Here we present maximum gap near the Fermi level, distance to the site's neighbours and change in volume per atom for 16 phosphorus-doped crystals, all calculated with r2SCAN in the unnamed plane-wave code.

```
crystal      crystal structure                     defect  max. gap near the Fermi level (eV)  mean distance to neighbours (Å)  change in volume (%)
GeO2                    P3_121  P-doped, cell of 27 atoms                                4.00                            1.545                   0.2
Bi2S3O12                  C2/c  P-doped, cell of 34 atoms                                1.98                            2.106                   2.9
Ga2O3                     C2/m  P-doped, cell of 40 atoms                                1.60                            2.150                   2.2
BaLa2PdO5               P4/mbm  P-doped, cell of 36 atoms                                1.29                            2.171                   3.3
BiFeO3                     R3c  P-doped, cell of 40 atoms                                1.76                            2.248                   1.1
Zn4Cd2Te3S3                 Cm  P-doped, cell of 36 atoms                                1.04                            2.340                  -2.2
CuInS2                   P-4m2  P-doped, cell of 32 atoms                                0.36                            2.351                   0.2
CoSbS                    P2_13  P-doped, cell of 48 atoms                                0.70                            2.367                  -0.1
TiO2                    P3_121  P-doped, cell of 27 atoms                                1.35                            2.414                  -6.2
ZnCd5S6                   P3m1  P-doped, cell of 36 atoms                                1.39                            2.451                   0.1
MgHg3Te4                 I-42m  P-doped, cell of 32 atoms                                0.46                            2.484                  -2.3
CdHgTeS                  P-4m2  P-doped, cell of 32 atoms                                0.22                            2.493                  -0.4
ZnTe               zinc blende  P-doped, cell of 32 atoms                                1.16                            2.795                   1.3
PbS                  rock salt  P-doped, cell of 32 atoms                                0.45                            2.920                  -0.8
AuSbTe                    C2/c  P-doped, cell of 36 atoms                                0.42                            3.081                  -1.6
PbTe                 rock salt  P-doped, cell of 32 atoms                                1.01                            3.171                   0.0
```

Among these crystals, P-doped GeO2 has the largest maximum gap near the Fermi level (4.00 eV) and P-doped CdHgTeS the smallest (0.22 eV). As a general tendency, the distance to the site's neighbours is smaller in crystals whose maximum gap near the Fermi level is larger.

P-doped ZnTe and P-doped CuInS2 go against this trend: P-doped ZnTe has the larger maximum gap near the Fermi level of the two (1.16 eV against 0.36 eV), yet its distance to the site's neighbours is larger (2.795 Å against 2.351 Å). The 6 crystals that contain oxygen have a mean maximum gap near the Fermi level of 2.00 eV, compared with 0.72 eV for the rest.